Formation energy, effective electron mass, effective hole mass and volume per atom across crystals that contain sulfur

Let's look at 10 crystals that contain sulfur. We use VASP with PBE+D3(BJ) to calculate their formation energy, effective electron mass, effective hole mass and volume per atom, and the table sums them up.

```
crystal       structure  formation energy (eV/atom)  electron mass (mₑ)  hole mass (mₑ)  volume per atom (Å³)
In8Se7S            P3m1                      -0.488               0.070            0.11                 28.92
Al2SeS           P6_3mc                      -0.776               0.492            0.52                 22.95
Hf3SnSe5S3         P3m1                      -1.221               0.503            0.66                 23.60
ZnCdAsPS6            P1                      -0.399               0.281            0.86                 20.99
W3MoTe2Se3S3         Pm                      -0.574               0.614            0.88                 20.07
Cu2WS4            I-42m                      -0.459               1.207            0.94                 20.40
AlPSe2S2            P-4                      -0.497               0.811            0.98                 24.86
Mo2Se3S           P-6m2                      -0.753               0.670            1.10                 19.09
WMoTe2SeS        Pmn2_1                      -0.460               0.422            1.12                 21.44
Si2SeS3              Cm                      -0.645               0.871            1.56                 24.64
```

Of all these crystals, Mo2Se3S shows the smallest volume per atom at 19.09 Å³, while In8Se7S reaches 28.92 Å³, the largest volume per atom here. Sorting by volume per atom doesn't sort the crystals by effective hole mass in any clear way. If we split the table, the 3 crystals that contain molybdenum average 20.20 Å³ in volume per atom, while the rest average 23.77 Å³. The volume per atom doesn't separate AlPSe2S2 from Si2SeS3 (24.86 Å³ against 24.64 Å³), but the effective hole mass does: 0.98 mₑ against 1.56 mₑ.